**Data brief: density and mean nearest-neighbour distance of crystals of space group Fmmm**

The density and mean nearest-neighbour distance of 10 crystals of space group Fmmm were computed at the PBEsol level with VASP. The table below gives the results.

```
crystal         density (g/cm³)  mean nearest-neighbour distance (Å)
GaCu5Hg2                  11.69                                2.558
AlCu5Hg2                  11.09                                2.562
Ti2Zn3Rh3                  9.02                                2.597
MnFe2Co2                   8.70                                2.409
LaNi2Ge2                   7.90                                2.533
Cd2Sn5PbTe6Se2             6.95                                3.021
Sc3InN4                    5.49                                2.229
RbGaTeSe                   4.94                                2.737
YSc2AlN4                   4.75                                2.208
LaMg4                      2.91                                3.019
```

Of all entries, GaCu5Hg2 gave the highest density (11.69 g/cm³) and LaMg4 the lowest (2.91 g/cm³). The mean nearest-neighbour distance and the density showed no evident connection across these crystals. GaCu5Hg2 and LaNi2Ge2 had nearly the same mean nearest-neighbour distance (2.558 Å and 2.533 Å) but clearly different densities (11.69 g/cm³ and 7.90 g/cm³).

Not all of these crystals are necessarily obtainable in practice, and some are purely hypothetical. Calculations of this kind did not settle that question.